### Work function, surface energy and density of states near the Fermi level for a set of films that contain niobium

We report calculated work function, surface energy and density of states near the Fermi level for 10 films that contain niobium. Calculations used PBE in CP2K.

```
crystal,crystal structure,film,work function (eV),surface energy (J/m²),DOS within 0.2 eV of the Fermi level (states/eV per atom)
Nb2SiN3(10-10),P-3m1,9.9 Å,4.0,1.2,0.5
TiNbSi2(100),Immm,7.2 Å,4.0,1.9,0.7
NbW2(001),I4/mmm,9.7 Å,4.0,4.4,1.6
TiNb(100),Cmmm,9.8 Å,3.5,1.9,1.5
TaNbAsP(010),Imm2,5.2 Å,4.5,2.5,1.0
Ta2NbO6(10-10),P-3m1,12.6 Å,4.3,0.3,0.3
Ta3Nb(010),Cmmm,7.1 Å,4.9,2.3,1.4
Nb2AlC(10-10),P6_3/mmc,10.8 Å,4.0,2.8,0.6
TaNbC2(100),C2/m,15.9 Å,4.1,3.2,0.4
TaNb3N4(11-20),P-6m2,6.0 Å,3.9,2.5,0.6
```

Density of states near the Fermi level and work function show no systematic correlation here. The work function of Ta3Nb(010), 4.9 eV, is the maximum of the set. The minimum, 3.5 eV, belongs to TiNb(100).